Calculated values of the maximum shift of a host atom and outward shift of the neighbours for 15 point defects in crystals that contain aluminium are collected in the table. The calculations used r2SCAN+rVV10 in the unnamed code.

```
crystal       crystal structure                                             defect  max. shift of a host atom (Å)  mean outward shift of neighbours (Å)
Al4In3As7                   R3m         As vacancy (site 5 of 7), cell of 41 atoms                           0.45                                -0.339
AlInP2                   Pmc2_1                       Al vacancy, cell of 31 atoms                           0.26                                -0.172
AlIn2As2P                  Imm2                       Al vacancy, cell of 29 atoms                           0.31                                -0.168
ScZn3AlO6                   R3m          O vacancy (site 6 of 6), cell of 32 atoms                           0.42                                -0.075
Al2NiRu                 Heusler                       Ru vacancy, cell of 31 atoms                           0.07                                -0.068
Al3Ga5N8                   P3m1  Al-on-Ga antisite (site 5 of 5), cell of 48 atoms                           0.06                                -0.050
Al5Co4Pt                 P4/mmm         Co vacancy (site 2 of 2), cell of 39 atoms                           0.10                                -0.045
AlCu                     P4/mmm                       Cu vacancy, cell of 31 atoms                           0.14                                -0.029
Al3CoRu2                   Cmmm        Al vacancy (14-fold site), cell of 23 atoms                           0.12                                -0.023
Al5NiCu                     R3m                Ni-on-Cu antisite, cell of 28 atoms                           0.05                                -0.022
ScAl3Ga2N6                   Cm  Sc-on-Ga antisite (site 1 of 2), cell of 36 atoms                           0.14                                 0.096
Al4Ga4Sb5As3                 Cm  As-on-Al antisite (site 1 of 4), cell of 32 atoms                           0.16                                 0.098
BaAlGeF                  P4/nmm                        F vacancy, cell of 31 atoms                           0.18                                 0.162
Al2GaInN4                 P-42m                In-on-Al antisite, cell of 32 atoms                           0.21                                 0.213
AlGaBi2                   P-4m2                Bi-on-Ga antisite, cell of 32 atoms                           0.31                                 0.307
```

Looking at the outward shift of the neighbours column, the largest value belongs to the Bi-on-Ga antisite in AlGaBi2 (0.307 Å) and the smallest to the As vacancy in Al4In3As7 (-0.339 Å). The maximum shift of a host atom and the outward shift of the neighbours show no clear relation in this table. Averaged over the 5 crystals that contain gallium, the outward shift of the neighbours is 0.133 Å, compared with -0.078 Å for the rest.